Ionisation energy, surface energy, electron affinity and minimum direct gap of films that contain iodine

For 8 films that contain iodine we calculated the ionisation energy, surface energy, electron affinity and minimum direct gap with r2SCAN, using GPAW 26.7.0, and the results are collected in the following table.

```
crystal        crystal structure    film  ionisation energy (eV)  surface energy (J/m²)  electron affinity (eV)  minimum direct gap (eV)
CsICl2(10-10)               R-3m   5.4 Å                     6.1                   0.11                    3.70                    2.393
Ca3H2I4(100)              I4/mmm  17.9 Å                     6.5                   0.16                    3.38                    3.139
NaI(110)               rock salt   4.5 Å                     6.1                   0.20                    1.90                    4.187
Cd2PI(11-20)                P3m1   8.7 Å                     5.5                   0.26                    3.77                    1.677
CaI2(001)                   Pnnm   4.5 Å                     7.1                   0.19                    2.36                    4.705
RbKIBr(110)               P4/mmm   3.5 Å                     5.9                   0.12                    1.12                    4.777
Ca2PI(11-20)                R-3m   4.3 Å                     4.0                   0.65                    2.06                    2.048
CsTlICl(110)                P4mm  13.7 Å                     5.2                   0.09                    1.76                    3.412
```

The electron affinity spans from 1.12 eV for RbKIBr(110) to 3.77 eV for Cd2PI(11-20). As a rule of thumb for this table, the electron affinity is smaller in crystals whose minimum direct gap is larger. The tendency does not hold everywhere. Compare Ca3H2I4(100) and Ca2PI(11-20): the minimum direct gap is 3.139 eV for Ca3H2I4(100) and 2.048 eV for Ca2PI(11-20), while the electron affinity is 3.38 eV for Ca3H2I4(100) and 2.06 eV for Ca2PI(11-20), so the electron affinity of Ca3H2I4(100) is larger. We find a further case in CaI2(001) and CsTlICl(110). With 4.705 eV, the minimum direct gap of CaI2(001) is larger than the 3.412 eV of CsTlICl(110), yet the electron affinity of CaI2(001), 2.36 eV, is larger than that of CsTlICl(110), 1.76 eV. With minimum direct gaps of 4.705 eV and 4.777 eV, CaI2(001) and RbKIBr(110) are nearly alike in this respect, yet the electron affinity of CaI2(001) is 2.36 eV and that of RbKIBr(110) is 1.12 eV.